### Maximum atomic spin moment and gap between filled and empty levels across point defects in crystals that contain oxygen, calculated values

The maximum atomic spin moment and gap between filled and empty levels of 17 point defects in crystals that contain oxygen are tabulated below. I obtained them from calculations with HSE06, carried out in VASP 6.6.1. All structures used here had already been relaxed with PBEsol.

| crystal | crystal structure | defect | max. spin moment of an atom (μB) | gap between filled and empty levels (eV) |
|---|---|---|---|---|
| MgZnO2 | P3m1 | Cu-doped, cell of 32 atoms | 0.62 | 0.0 |
| CdO | rock salt | 25% Cr | 3.77 | 0.0 |
| AlGaIn2O4 | P-3m1 | Ga vacancy, cell of 31 atoms | 0.32 | 0.0 |
| VSeO4 | P2_1/c | 6.25% Cl | 1.43 | 0.0 |
| MnO | R-3m | Bi-doped, −3.6% biaxial strain in the (0001) plane, cell of 28 atoms | 4.52 | 0.0 |
| Mg2Zn3O5 | R3m | Zn vacancy (site 3 of 3), cell of 29 atoms | 0.41 | 0.1 |
| Ag2BiO3 | Pc | Bi vacancy (site 2 of 2), cell of 23 atoms | 0.24 | 0.2 |
| SiGeO4 | Pmmm | B-doped, cell of 36 atoms | 0.25 | 0.3 |
| SiGe3O8 | Immm | 11.1% B | 0.35 | 0.3 |
| Sr6HfO8 | Fm-3m | 12.5% Br | 0.03 | 0.5 |
| YScNb2O8 | P2 | Y-on-Nb antisite (6-fold site), cell of 24 atoms | 0.38 | 0.6 |
| WO3 | P2_1/c | 8.33% N | 0.57 | 0.7 |
| NaCrO2 | R-3m | F-doped, cell of 28 atoms | 3.16 | 0.9 |
| Li2AlFeO4 | Pmn2_1 | O vacancy (site 1 of 3), cell of 31 atoms | 4.13 | 1.3 |
| SiO2 | P6_322 | 8.33% Sb | 0.26 | 1.8 |
| BaSnO3 | I4/mcm | N-doped, cell of 30 atoms | 0.58 | 1.9 |
| MgH4C4O4 | C2 | H interstitial, cell of 27 atoms | 0.38 | 2.6 |

Of all entries, Bi-doped MnO shows the largest maximum atomic spin moment (4.52 μB), while Sr6HfO8 with 12.5% Br shows the smallest maximum atomic spin moment (0.03 μB). Gap between filled and empty levels and maximum atomic spin moment do not appear to be related in any obvious way here.